## Fermi velocity, lattice parameter a and net spin moment per atom computed for crystals with the Heusler structure that contain mercury

Calculations with r2SCAN in VASP give the Fermi velocity, lattice parameter a and net spin moment per atom of the 7 crystals with the Heusler structure that contain mercury shown in the table. The mean atomic mass column is derived from the formula of each crystal, not calculated.

| crystal | mean Fermi velocity (×10⁵ m/s) | a (Å) | mean atomic mass (u) | net moment per atom (μB) |
|---|---|---|---|---|
| LiErHg2 | 3.461 | 7.05 | 143.8 | 0.7 |
| LiNdHg2 | 2.146 | 7.33 | 138.1 | 1.0 |
| LiSmHg2 | 1.812 | 7.29 | 139.6 | 1.5 |
| LiGdHg2 | 6.712 | 7.12 | 141.3 | 1.9 |
| MnNi2Hg | 6.248 | 6.05 | 93.2 | 1.3 |
| Eu2InHg | 2.372 | 7.80 | 154.8 | 3.5 |
| Eu2AlHg | 2.279 | 7.66 | 132.9 | 3.5 |

Averaged over the 4 crystals that contain lithium, the net spin moment per atom is 1.3 μB, compared with 2.8 μB for the remaining crystals. As a rule, though not without exception, a crystal with a larger lattice parameter a also has a larger net spin moment per atom. An exception: LiNdHg2 has a larger lattice parameter a than LiGdHg2 (7.33 Å and 7.12 Å), but the net spin moment per atom of LiNdHg2, 1.0 μB, is smaller than that of LiGdHg2, 1.9 μB.